Values of outward shift of the neighbours and maximum shift of a host atom were calculated for 10 point defects in crystals that contain phosphorus using PET-OMat-S in UPET and are tabulated here.

```
crystal,crystal structure,defect,mean outward shift of neighbours (Å),max. shift of a host atom (Å)
Al2InAsP2,P3m1,"As vacancy, cell of 23 atoms",-0.19,0.377
In3AsP2,Pmm2,"In vacancy (site 1 of 4), cell of 23 atoms",-0.19,0.503
SrCo2P2,I4/mmm,"Co vacancy, cell of 24 atoms",-0.17,0.178
In2AsP,R3m,"P vacancy, cell of 27 atoms",-0.13,0.565
AlIn5SbAs3P2,P1,"P vacancy (next to 1 Al and 3 In), cell of 35 atoms",-0.11,0.372
Hf2Si2PI,P4mm,"Si vacancy, cell of 23 atoms",0.00,0.123
Ge2PBr,–,"Ge vacancy (5-fold site), sheet, cell of 31 atoms",0.00,0.229
TaNb2P3,P-6m2,"P vacancy (next to 3 Nb and 3 Ta), cell of 23 atoms",0.01,0.051
Ga2PN,P3m1,"N vacancy (site 1 of 2), cell of 31 atoms",0.05,0.203
Ga2In2As3P,Fmm2,"As-on-P antisite, −1% biaxial strain in the (010) plane, cell of 32 atoms",0.07,0.080
```

Crystals with a larger outward shift of the neighbours tend to have a smaller maximum shift of a host atom, though not without exception. Compare the P vacancy in In2AsP and the As vacancy in Al2InAsP2: the outward shift of the neighbours is -0.13 Å for the P vacancy in In2AsP and -0.19 Å for the As vacancy in Al2InAsP2, so the P vacancy in In2AsP has the larger outward shift of the neighbours. Its maximum shift of a host atom is nevertheless larger, at 0.565 Å against 0.377 Å. A further case concerns the P vacancy in AlIn5SbAs3P2 and the Co vacancy in SrCo2P2. Here the P vacancy in AlIn5SbAs3P2 has the larger outward shift of the neighbours, -0.11 Å against -0.17 Å for the Co vacancy in SrCo2P2, and its maximum shift of a host atom (0.372 Å) is still larger than that of the Co vacancy in SrCo2P2 (0.178 Å). Across the table, the P vacancy in In2AsP is at the top end of the maximum shift of a host atom range with 0.565 Å, and the P vacancy in TaNb2P3 is at the bottom end with 0.051 Å. Splitting the table, the 5 crystals that contain indium give a mean maximum shift of a host atom of 0.379 Å and the others a mean of 0.157 Å.